### Calculated Poisson's ratios for crystals of two elements

The table lists the Poisson's ratios of 15 crystals of two elements, calculated with MACE-MPA-0+D3(BJ) in MACE 0.3.16. The column for mean atomic mass is derived from the formula and does not depend on the calculations.

<table>
<tr><th>crystal</th><th>Poisson's ratio</th><th>mean atomic mass (u)</th></tr>
<tr><td>AgCl (wurtzite)</td><td>0.493</td><td>71.66</td></tr>
<tr><td>CdO (P4_2/mnm)</td><td>0.419</td><td>64.20</td></tr>
<tr><td>ZnS (wurtzite)</td><td>0.327</td><td>48.72</td></tr>
<tr><td>Bi2Se3 (R-3m)</td><td>0.314</td><td>130.97</td></tr>
<tr><td>ZnTe (P6_222)</td><td>0.302</td><td>96.49</td></tr>
<tr><td>Bi2Te3 (R-3m)</td><td>0.302</td><td>160.15</td></tr>
<tr><td>HfO2 (P2_1/c)</td><td>0.300</td><td>70.16</td></tr>
<tr><td>TiO2 (P4_2/mnm)</td><td>0.293</td><td>26.62</td></tr>
<tr><td>InSe (R3m)</td><td>0.271</td><td>96.90</td></tr>
<tr><td>Bi2S3 (R-3m)</td><td>0.256</td><td>102.83</td></tr>
<tr><td>InS (R-3m)</td><td>0.245</td><td>73.44</td></tr>
<tr><td>GeO2 (rutile)</td><td>0.242</td><td>34.88</td></tr>
<tr><td>GaS (R-3m)</td><td>0.226</td><td>50.89</td></tr>
<tr><td>CaO (rock salt)</td><td>0.215</td><td>28.04</td></tr>
<tr><td>HfSe2 (CdI2 type)</td><td>0.172</td><td>112.14</td></tr>
</table>

No clear relation between mean atomic mass and Poisson's ratio is apparent in this table. With 0.493, AgCl shows the highest Poisson's ratio of the crystals listed, whereas HfSe2 shows the lowest Poisson's ratio, 0.172. Along Bi2S3 0.256, Bi2Se3 0.314, Bi2Te3 0.302, where one element descends its group in the periodic table, the Poisson's ratio shows no uniform direction.